The band gap, effective electron mass, volume per atom and bulk modulus given here for 14 crystals that contain zinc are calculated values (PBE, VASP).

| crystal | structure | band gap (eV) | electron mass (mₑ) | volume per atom (Å³) | bulk modulus (GPa) |
|---|---|---|---|---|---|
| MgSc4ZnO8 | F-43m | 3.510 | 0.55 | 12.245 | 145.92 |
| Mg4ZnO5 | Immm | 3.089 | 0.32 | 9.706 | 154.77 |
| Mg3ZnSe4 | P-43m | 2.079 | 0.17 | 26.065 | 47.93 |
| Mg2ZnCdTe4 | Pm | 1.389 | 0.13 | 33.637 | 36.23 |
| Li4Zn3CdP4 | P-43m | 1.229 | 0.14 | 16.662 | 60.95 |
| MgZnCd2Se4 | I-4 | 1.116 | 0.11 | 27.389 | 47.78 |
| Mg2Zn2TeS3 | Amm2 | 1.018 | 0.19 | 23.958 | 53.03 |
| Li2Zn2AsP | P-4m2 | 0.962 | 0.10 | 16.770 | 58.55 |
| Zn4TeSe3 | P-43m | 0.945 | 0.08 | 25.041 | 52.33 |
| ZnCdSe2 | P-4m2 | 0.692 | 0.07 | 26.562 | 50.03 |
| ZnO | P6_3mc | 0.646 | 0.12 | 12.399 | 129.44 |
| ZnCd3Se4 | Pmm2 | 0.567 | 0.06 | 28.137 | 47.37 |
| LiZnN | half-Heusler | 0.532 | 0.08 | 9.961 | 113.75 |
| ZnCd3Te2SeS | Pmm2 | 0.454 | 0.06 | 30.245 | 43.56 |

Of the crystals in the table, Mg4ZnO5 has the highest bulk modulus (154.77 GPa) and Mg2ZnCdTe4 the lowest bulk modulus (36.23 GPa). The volume per atom tends to decrease as the bulk modulus increases: crystals whose bulk modulus is higher mostly have a smaller volume per atom. MgSc4ZnO8 and LiZnN do not follow this trend. MgSc4ZnO8 has the higher bulk modulus (145.92 GPa against 113.75 GPa), but its volume per atom is larger (12.245 Å³ against 9.961 Å³). Averaged over the 3 crystals that contain oxygen, the bulk modulus is 143.38 GPa, while the other crystals give a mean of 55.59 GPa. PBE typically underestimates band gaps relative to measurement. Volumes calculated with PBE tend to exceed measured values slightly, so the densities are slightly underestimated.